### Table of mean nearest-neighbour distance, minimum optical phonon frequency and c-axis product of resistivity and mean free path: crystals of space group R-3m

This page collects calculated values of mean nearest-neighbour distance, minimum optical phonon frequency and c-axis product of resistivity and mean free path for 11 crystals of space group R-3m. All calculations were carried out in the unnamed plane-wave code with r2SCAN.

```
crystal,mean nearest-neighbour distance (Å),min. optical phonon at Γ (cm⁻¹),c-axis product of resistivity and mean free path (×10⁻¹⁶ Ω m²)
AuPt,2.8249,62.7,10.838
AgPt,2.7848,71.7,14.649
Ta2Nb3,2.8209,109.4,6.067
CuPt,2.6457,111.8,15.266
RhRu,2.6720,121.4,4.790
HfNbSi2,2.6004,136.7,16.443
ZrMoSi2,2.5512,137.5,36.248
ZrNbSi2,2.6096,161.2,18.531
HfNbB2,2.3354,181.4,9.739
HfTiC2,2.2292,194.3,23.871
Ti2CO,2.1225,236.4,22.280
```

Taken as a whole, the entries with a larger c-axis product of resistivity and mean free path show a smaller mean nearest-neighbour distance in most cases. One departure concerns AuPt and RhRu. The c-axis product of resistivity and mean free path is 10.838 ×10⁻¹⁶ Ω m² for AuPt and 4.790 ×10⁻¹⁶ Ω m² for RhRu, while the mean nearest-neighbour distance is 2.8249 Å and 2.6720 Å respectively, so the mean nearest-neighbour distance of AuPt is larger despite the larger c-axis product of resistivity and mean free path. Likewise, CuPt has a larger c-axis product of resistivity and mean free path than HfNbB2 (15.266 ×10⁻¹⁶ Ω m² and 9.739 ×10⁻¹⁶ Ω m², respectively), but a larger mean nearest-neighbour distance (2.6457 Å and 2.3354 Å). The largest c-axis product of resistivity and mean free path in the table belongs to ZrMoSi2 (36.248 ×10⁻¹⁶ Ω m²), and the smallest to RhRu (4.790 ×10⁻¹⁶ Ω m²).